For 7 gallium-doped crystals that contain oxygen I calculated the change in volume per atom and distance to the site's neighbours with PBEsol, using VASP, and collected the results in the table below.

| crystal | crystal structure | defect | change in volume (%) | mean distance to neighbours (Å) |
|---|---|---|---|---|
| MnFeC2O6 | R-3 | Ga-doped, cell of 40 atoms | 2.508 | 1.7666 |
| MgCdSn2O6 | R3 | Ga-doped, cell of 40 atoms | −1.398 | 2.0308 |
| Ba2SrSn3O9 | P4/mmm | Ga-doped, cell of 30 atoms | −1.472 | 2.0009 |
| AlCuO2 | P6_3/mmc | Ga-doped, −1% biaxial strain in the (0001) plane, cell of 32 atoms | 0.370 | 1.9532 |
| Mg4TeO7 | F-43m | Ga-doped, cell of 24 atoms | 1.341 | 1.8584 |
| Ba2ZrSnO6 | P4/mmm | Ga-doped, cell of 40 atoms | −0.860 | 2.0412 |
| ZnSiO3 | R3m | Ga-doped, cell of 35 atoms | −0.700 | 1.9974 |

On the whole, change in volume per atom and distance to the site's neighbours move in opposite directions here. Where the change in volume per atom is larger, the distance to the site's neighbours is usually smaller. Ga-doped Ba2ZrSnO6 and Ga-doped Ba2SrSn3O9 go against the trend. The change in volume per atom is larger for Ga-doped Ba2ZrSnO6 (−0.860 % versus −1.472 %), but the distance to the site's neighbours of Ga-doped Ba2ZrSnO6 (2.0412 Å) is larger than that of Ga-doped Ba2SrSn3O9 (2.0009 Å). Among the 3 crystals that contain tin, the mean distance to the site's neighbours is 2.0243 Å. The remaining crystals give 1.8939 Å. Of all the entries, Ga-doped MnFeC2O6 has the smallest distance to the site's neighbours (1.7666 Å), while Ga-doped Ba2ZrSnO6 has the largest (2.0412 Å).